**Calculated formation energy, volume per atom and density for a set of crystals of space group P6_3mc**

For 8 crystals of space group P6_3mc, the formation energy, volume per atom and density given below were computed with SevenNet 0.13.0 at the SevenNet-0 level. Unlike the other columns, the mean atomic mass is determined by the formula alone and not by the calculations.

| crystal | formation energy (eV/atom) | volume per atom (Å³) | density (g/cm³) | mean atomic mass (u) |
|---|---|---|---|---|
| MgO | -2.6349 | 12.304 | 2.7 | 20.15 |
| CaHClO | -2.1989 | 16.456 | 2.3 | 23.13 |
| MgS | -1.4143 | 23.110 | 2.0 | 28.18 |
| MgSe | -1.2546 | 26.992 | 3.2 | 51.64 |
| NaSnN | -0.0668 | 18.015 | 4.8 | 51.90 |
| CaGe2 | -0.4947 | 24.083 | 4.3 | 61.78 |
| SmCuSn | -0.6165 | 22.780 | 8.1 | 110.87 |
| LaAuGe | -0.8923 | 24.355 | 9.3 | 136.17 |

The formation energy generally follows the mean atomic mass, being higher in crystals whose mean atomic mass is higher. A counterexample is given by LaAuGe and NaSnN. With a mean atomic mass of 136.17 u, LaAuGe exceeds NaSnN (51.90 u) in this respect, but its formation energy, -0.8923 eV/atom, is lower than the -0.0668 eV/atom found for NaSnN.